Calculated maximum atomic spin moment and band gap for crystals that contain fluorine

Below are calculated maximum atomic spin moment and band gap for 10 crystals that contain fluorine. Method: mBJ, program: VASP. These runs start from structures that PBEsol had already relaxed. The mean atomic mass is simply taken from each formula and isn't part of the calculated results.

| crystal | structure | max. spin moment of an atom (μB) | band gap (eV) | mean atomic mass (u) |
|---|---|---|---|---|
| MgFeF4 | Cmmm | 3.79 | 2.96 | 26 |
| FeF2 | rutile | 3.77 | 3.30 | 31 |
| Mg2FeNiF8 | Immm | 3.79 | 3.40 | 26 |
| Cs2NaFeF6 | Fm-3m | 4.27 | 3.68 | 46 |
| K3FeF6 | Fm-3m | 4.28 | 3.91 | 29 |
| Cs2MnF4 | I4/mmm | 4.60 | 4.86 | 57 |
| LiVF3 | R-3 | 2.71 | 4.87 | 23 |
| Na2MnF4 | I4/mmm | 4.63 | 5.44 | 25 |
| NiF2 | rutile | 1.86 | 6.31 | 32 |
| MgNiF4 | Cmmm | 1.87 | 6.51 | 26 |

There is no clear trend linking band gap to maximum atomic spin moment among these crystals.